**A table of volume per atom, minimum direct gap and Poisson's ratio for crystals that contain copper**

For 9 crystals that contain copper we calculated the volume per atom, minimum direct gap and Poisson's ratio with r2SCAN, using the unnamed plane-wave code, and the results are collected in the table below.

| crystal | structure | volume per atom (Å³) | minimum direct gap (eV) | Poisson's ratio |
|---|---|---|---|---|
| Ga2CuPSe2 | I-4m2 | 21.271 | 0.6 | 0.283 |
| Al3CuP2Te2 | P-4m2 | 23.730 | 0.9 | 0.284 |
| In2Cu2SeS3 | C2 | 21.998 | 0.3 | 0.334 |
| CuInS2 | I-42d | 21.211 | 0.4 | 0.335 |
| ScAlCu2O4 | P-3m1 | 11.307 | 2.5 | 0.336 |
| CuScO2 | R-3m | 12.710 | 2.5 | 0.352 |
| ScIn2Cu3O6 | C2/m | 13.392 | 1.4 | 0.369 |
| LaInCu2O4 | C2/m | 15.905 | 1.6 | 0.394 |
| Cu2O | Pn-3m | 12.755 | 0.8 | 0.472 |

At one end of the range sits Cu2O, whose Poisson's ratio is 0.472, and at the other end sits Ga2CuPSe2, with 0.283. The volume per atom and the Poisson's ratio broadly move in opposite directions: a larger volume per atom usually comes with a lower Poisson's ratio. LaInCu2O4 and ScAlCu2O4 run against this tendency. Although the volume per atom of LaInCu2O4 is larger, 15.905 Å³ as against 11.307 Å³, its Poisson's ratio (0.394) is higher than that of ScAlCu2O4 (0.336).